For 8 point defects in crystals that contain nitrogen, the table gives the gap between filled and empty levels and maximum atomic spin moment. The values come from calculations with WC, carried out in GPAW 26.7.0. The crystal structures had been relaxed beforehand with a different method, PBEsol.

| crystal | crystal structure | defect | gap between filled and empty levels (eV) | max. spin moment of an atom (μB) |
|---|---|---|---|---|
| Li2MnN2 | P-3m1 | O-doped, cell of 45 atoms | 0.000 | 2.67 |
| Mg2GeSnN4 | Pc | 25% Cu | 0.000 | 0.47 |
| Ge3N4 | P6_3/m | C-doped, cell of 28 atoms | 0.554 | 0.26 |
| NaNO2 | Imm2 | Se-doped, cell of 32 atoms | 0.587 | 0.24 |
| Si3Ge3N8 | R3 | C-doped, cell of 28 atoms | 0.823 | 0.23 |
| AlN | wurtzite | Al vacancy, −0.5% biaxial strain in the (0001) plane, cell of 35 atoms | 0.388 | 0.22 |
| Al2Ga3InN6 | P3m1 | N vacancy (site 1 of 6), cell of 35 atoms | 0.000 | 0.11 |
| YScGa4N6 | Cm | 25% Zn | 0.000 | 0.11 |

No clear trend links the gap between filled and empty levels to the maximum atomic spin moment here.